Values of surface energy and band gap obtained for films that contain oxygen

The following table contains the surface energy and band gap of 12 films that contain oxygen. These values were obtained by calculation with PBEsol, run in the unnamed code.

```
crystal         crystal structure    film  surface energy (J/m²)  band gap (eV)
LaBiTe2O(110)              P4/nmm   8.5 Å                   0.48            0.4
NbVO4(100)                   Imm2   7.9 Å                   0.57            0.0
SrW2O6(010)                  C2/m   8.8 Å                   0.99            1.6
ZnGeO3(11-20)                 R-3   7.5 Å                   1.19            2.0
Sr2ZrHfO6(100)               I4/m   8.6 Å                   1.26            3.7
TiO2(100)                    Pbcn  11.3 Å                   1.31            2.5
NaAlO2(11-20)                R-3m   5.7 Å                   1.37            3.7
ZrO2(100)                  Pca2_1  13.1 Å                   1.45            3.6
Al2O3(11-20)                  R-3   4.8 Å                   1.62            3.5
W2CO(11-20)                  P3m1   4.4 Å                   1.71            0.0
WO2(001)                   rutile   9.3 Å                   1.81            0.0
IrO2(110)                    Pa-3   8.6 Å                   2.24            0.0
```

No crystal in the table exceeded IrO2(110) in surface energy (2.24 J/m²), and none fell below LaBiTe2O(110) (0.48 J/m²). Within this table, the band gap showed no consistent dependence on the surface energy.